# How crystals that contain lead compare in maximum zone-centre phonon frequency without LO shift, formation energy and volume per atom

The maximum zone-centre phonon frequency without LO shift, formation energy and volume per atom shown for these 19 crystals that contain lead are calculated values, obtained with PET-OMAD-S in UPET.

| crystal | max. phonon at Γ, no LO shift (cm⁻¹) | formation energy (eV/atom) | volume per atom (Å³) |
|---|---|---|---|
| SnPb4Te5 (I4/mmm) | 109.13 | -0.36 | 32.98 |
| HgSn2Pb3Te6 (C2/m) | 111.88 | -0.29 | 31.49 |
| Pb3Te2Se (P-3m1) | 115.72 | -0.42 | 31.73 |
| ZnSn2Pb3Te6 (C2/m) | 119.13 | -0.29 | 30.69 |
| Pb8Te7S (Pmmm) | 139.69 | -0.38 | 32.53 |
| TlPbBr3 (I4/mcm) | 159.77 | -0.92 | 36.57 |
| Pb7Te3Se3S (Cm) | 161.47 | -0.45 | 30.21 |
| PtPbTeSe (R3m) | 173.38 | -0.24 | 24.23 |
| Cd2PbSe3 (I-4m2) | 176.17 | -0.45 | 31.38 |
| HgPb2SeS2 (P-3m1) | 207.69 | -0.37 | 24.53 |
| BaPb3Se2S2 (R-3m) | 207.84 | -0.89 | 28.65 |
| Ge4SnPb (I-4m2) | 234.29 | 0.13 | 27.59 |
| SiPb9 (R3m) | 253.88 | 0.32 | 38.98 |
| MgPtPb (Imma) | 297.65 | -0.38 | 20.34 |
| In2PbP2 (Cmcm) | 449.52 | 0.02 | 23.97 |
| In4SiPbP4 (Amm2) | 464.65 | 0.10 | 23.22 |
| SiPbP2 (I-42d) | 486.49 | -0.01 | 22.05 |
| SiPbC2 (P-4m2) | 678.44 | 0.76 | 13.76 |
| Si2Ge2PbC (Cm) | 853.62 | 0.31 | 19.34 |

- No other crystal in the table reaches the volume per atom of SiPb9, 38.98 Å³, and none falls below that of SiPbC2, 13.76 Å³.
- Where the volume per atom is larger, the maximum zone-centre phonon frequency without LO shift is usually lower.
- The rule does not hold for every pair. SiPb9 has a larger volume per atom than ZnSn2Pb3Te6 (38.98 Å³ against 30.69 Å³), yet a higher maximum zone-centre phonon frequency without LO shift (253.88 cm⁻¹ against 119.13 cm⁻¹).
- Among the 5 crystals that contain silicon, the mean volume per atom is 23.47 Å³, compared with 29.06 Å³ among the others.

Whether every crystal here can actually be made is a question these calculations cannot answer, and some are known only on paper.